### Elastic constant C44, density and shear modulus across crystals that contain zirconium

This table covers 10 crystals that contain zirconium. Their elastic constant C44, density and shear modulus were calculated in UPET at the PET-OMat-S level. The mean atomic mass column is taken from the formulas rather than computed.

| crystal | structure | C44 (GPa) | density (g/cm³) | mean atomic mass (u) | shear modulus (GPa) |
|---|---|---|---|---|---|
| ZrB2 | P6/mmm | 251 | 6.07 | 37.61 | 223.37 |
| ZrTiNbN3 | P3m1 | 170 | 6.95 | 45.67 | 124.76 |
| ZrMo2CN2 | P3m1 | 47 | 8.18 | 53.86 | 75.89 |
| ZrMo2N3 | P6_322 | 202 | 8.33 | 54.19 | 151.46 |
| Zr2Ru3N5 | R-3m | 162 | 8.77 | 55.57 | 148.52 |
| ZrSn3S8 | R-3m | 19 | 4.00 | 58.65 | 22.95 |
| Zr3N2 | R3m | 33 | 6.83 | 60.34 | 57.91 |
| ZrRuSi2 | P4/mmm | 61 | 6.76 | 62.12 | 33.08 |
| MgZr3 | Cu3Au type | 43 | 5.52 | 74.49 | 36.04 |
| YZrPt4 | F-43m | 49 | 14.53 | 160.08 | 52.00 |

- On the whole, entries whose elastic constant C44 is higher also show a higher shear modulus.
- Despite an elastic constant C44 of 61 GPa, higher than the 33 GPa of Zr3N2, ZrRuSi2 has a shear modulus of 33.08 GPa, which is lower than the 57.91 GPa of Zr3N2.
- Of all entries, ZrB2 has the highest shear modulus, at 223.37 GPa, and ZrSn3S8 the lowest, at 22.95 GPa.